The electron affinity and band gap of films with (100) faces

Calculations with PBE in Quantum ESPRESSO 7.5 yield the electron affinity and band gap of the 13 films with (100) faces in the table.

\begin{tabular}{lrrrr}
\hline
crystal & crystal structure & film & electron affinity (eV) & band gap (eV) \\
\hline
LiP5(100) & Pna2\_1 & 10.5 Å & 3.9 & 0.65 \\
Na3HF2(100) & C2/m & 10.0 Å & 1.0 & 3.52 \\
K2S3(100) & Cmc2\_1 & 14.7 Å & 3.4 & 1.30 \\
Al2O3(100) & Pbcn & 14.2 Å & 2.1 & 4.02 \\
SrSnO3(100) & Pnma & 5.8 Å & 3.4 & 1.73 \\
Zn3SO2(100) & Imm2 & 7.0 Å & 4.3 & 1.80 \\
Sr2HfRuO6(100) & I4/m & 5.7 Å & 3.8 & 0.20 \\
Mg2ZnO3(100) & C2/m & 12.8 Å & 2.7 & 2.46 \\
CaMgH4(100) & P2\_1/m & 5.8 Å & 2.9 & 2.81 \\
Al3AsP2(100) & Pmn2\_1 & 9.9 Å & 4.6 & 0.97 \\
SiO2(100) & C222\_1 & 13.1 Å & 4.9 & 1.64 \\
GaAlN2(100) & – & 10 Å, Al at the surface & 3.5 & 2.33 \\
YSc5N6(100) & C2/m & 6.9 Å & 3.5 & 0.24 \\
\hline
\end{tabular}

As a tendency, crystals whose band gap is larger have a smaller electron affinity. The tendency does not hold for SiO2(100) and Sr2HfRuO6(100): the band gap of SiO2(100) is larger (1.64 eV against 0.20 eV), but its electron affinity, 4.9 eV, is larger than that of Sr2HfRuO6(100), 3.8 eV. At the extremes of electron affinity stand SiO2(100) with 4.9 eV and Na3HF2(100) with 1.0 eV.